# Surface energy and band gap of films with (11-20) faces

The table lists the surface energy and band gap of 14 films with (11-20) faces. All values were calculated with PBEsol in Quantum ESPRESSO.

\begin{tabular}{lrrrr}
\hline
crystal & crystal structure & film & surface energy (J/m²) & band gap (eV) \\
\hline
GeSnSeS(11-20) & R3m & 4.0 Å & 0.221 & 1.09 \\
HgCdSe2(11-20) & P3m1 & 6.5 Å & 0.250 & 1.36 \\
InCuSeS(11-20) & P3m1 & 8.0 Å & 0.315 & 0.55 \\
Zn3HgS4(11-20) & P3m1 & 5.8 Å & 0.382 & 2.12 \\
GaAs(11-20) & wurtzite & 6.0 Å & 0.641 & 0.81 \\
AlP(11-20) & wurtzite & 7.7 Å & 0.901 & 1.80 \\
AuPd(11-20) & R-3m & 5.6 Å & 1.677 & 0.00 \\
V2CO(11-20) & R-3m & 8.8 Å & 2.558 & 0.00 \\
WP(11-20) & WC type & 8.0 Å & 2.690 & 0.00 \\
FeCo(11-20) & R-3m & 6.2 Å & 2.776 & 0.00 \\
RhRu(11-20) & R-3m & 5.3 Å & 3.126 & 0.00 \\
ZrTaC2(11-20) & R-3m & 8.0 Å & 3.530 & 0.00 \\
TiTaC2(11-20) & R-3m & 6.2 Å & 3.909 & 0.00 \\
TiB2(11-20) & P6/mmm & 9.1 Å & 4.434 & 0.00 \\
\hline
\end{tabular}

The surface energy ranges from 0.221 J/m² for GeSnSeS(11-20) to 4.434 J/m² for TiB2(11-20). The surface energy and the band gap tend to move in opposite directions. A higher surface energy mostly goes with a smaller band gap. Zn3HgS4(11-20) is an exception. Its surface energy is higher than that of GeSnSeS(11-20) (0.382 J/m² against 0.221 J/m²). But its band gap is larger: 2.12 eV against 1.09 eV. The mean surface energy is 0.262 J/m² for the crystals that contain selenium. There are 3 of them. The mean for all other crystals is 2.420 J/m².